# Static permittivity and band gap for a set of crystals of two elements

In the following table, 10 crystals of two elements are compared by their static permittivity and band gap, each value calculated with PBE+D3 in Quantum ESPRESSO 7.5.

```
crystal,structure,static relative permittivity,band gap (eV)
KH,rock salt,8.0,3.4
BN,zinc blende,6.9,4.5
CaSe,rock salt,12.0,2.0
NaCl,rock salt,6.7,5.1
CaTe,rock salt,12.6,1.4
AlP,zinc blende,10.3,1.6
AlAs,zinc blende,11.4,1.5
AlP,wurtzite,10.3,1.9
NaH,rock salt,9.0,3.9
AlSb,zinc blende,13.2,1.3
```

- Among these crystals, the highest static permittivity belongs to AlSb (13.2) and the lowest static permittivity to NaCl (6.7).
- A tendency can be seen for the static permittivity to be lower in crystals whose band gap is larger.
- Against this trend, CaSe has a larger band gap than AlP (zinc blende) (2.0 eV and 1.6 eV), but a static permittivity that is higher, 12.0 as opposed to 10.3.